Sheets that contain sulfur: mean nearest-neighbour distance and net spin moment per atom

Here we compare 9 sheets that contain sulfur. For each one the table gives the mean nearest-neighbour distance and net spin moment per atom. The values come from PBE+D3(BJ) calculations in VASP.

```
crystal             form  mean nearest-neighbour distance (Å)  net moment per atom (μB)
MnS2        single layer                                2.214                      0.96
V2AsPS6     single layer                                2.228                      0.40
VS2             2 layers                                2.343                      0.29
NbCrS4      single layer                                2.344                      0.16
VFeTe2S2        2 layers                                2.397                      0.16
V4Te2Se3S3  single layer                                2.430                      0.24
TaVSnS6     single layer                                2.439                      0.15
VSn2S6          2 layers                                2.451                      0.11
ZrVSe2S2    single layer                                2.462                      0.18
```

As a rule, a larger mean nearest-neighbour distance comes with a smaller net spin moment per atom. The rule is a tendency, not a law. An exception is V4Te2Se3S3 against NbCrS4: V4Te2Se3S3 has the larger mean nearest-neighbour distance of the two (2.430 Å against 2.344 Å), yet its net spin moment per atom of 0.24 μB is larger than that of NbCrS4 (0.16 μB). We see the same break with ZrVSe2S2 and TaVSnS6. For ZrVSe2S2, the mean nearest-neighbour distance is 2.462 Å and the net spin moment per atom is 0.18 μB. For TaVSnS6, the mean nearest-neighbour distance is 2.439 Å and the net spin moment per atom is 0.15 μB. So ZrVSe2S2 has the larger mean nearest-neighbour distance, yet its net spin moment per atom is larger. The net spin moment per atom ranges from 0.11 μB for VSn2S6 to 0.96 μB for MnS2.